The table below lists the density of states near the Fermi level and density of 16 crystals that contain lead, all calculated with PBEsol in the unnamed plane-wave code.

| crystal | structure | DOS within 0.2 eV of the Fermi level (states/eV per atom) | density (g/cm³) |
|---|---|---|---|
| ThNiPb | P-62m | 0.82 | 12.5 |
| V3Mn3Pb2 | Pm | 0.83 | 10.2 |
| HfRuPb2O6 | P4/mmm | 0.39 | 10.1 |
| SiPb5C2 | P3m1 | 0.47 | 10.0 |
| Au2PbSbP | Amm2 | 0.36 | 9.9 |
| NaAuPb | Fmmm | 0.35 | 9.8 |
| HgPbF3 | R3c | 0.55 | 9.0 |
| LaNi2SiPb | I4mm | 0.78 | 8.8 |
| Ga4Sn3Pb | I-42m | 0.49 | 7.5 |
| GePb | zinc blende | 0.17 | 7.3 |
| SrNb2PbO6 | P4/mmm | 0.31 | 7.3 |
| Ge3Pb | P3m1 | 0.16 | 6.5 |
| Cd2Pb2Sb3P | C2 | 0.11 | 6.5 |
| Ge4Sn5Pb | R3m | 0.14 | 5.9 |
| ZnCu2PbSe2S2 | Fmm2 | 0.31 | 5.9 |
| ZnCu2PbS4 | I-4 | 0.29 | 5.4 |

There is a general tendency for the density of states near the Fermi level to increase along with the density, with some departures from it. A case that does not fit is the comparison of HfRuPb2O6 (density 10.1 g/cm³, density of states near the Fermi level 0.39 states/eV per atom) with LaNi2SiPb (density 8.8 g/cm³, density of states near the Fermi level 0.78 states/eV per atom), where the higher density is accompanied by a lower density of states near the Fermi level. Another exception concerns Cd2Pb2Sb3P and ZnCu2PbS4. Although the density of Cd2Pb2Sb3P (6.5 g/cm³) is higher than that of ZnCu2PbS4 (5.4 g/cm³), the density of states near the Fermi level of Cd2Pb2Sb3P (0.11 states/eV per atom) is lower than that of ZnCu2PbS4 (0.29 states/eV per atom).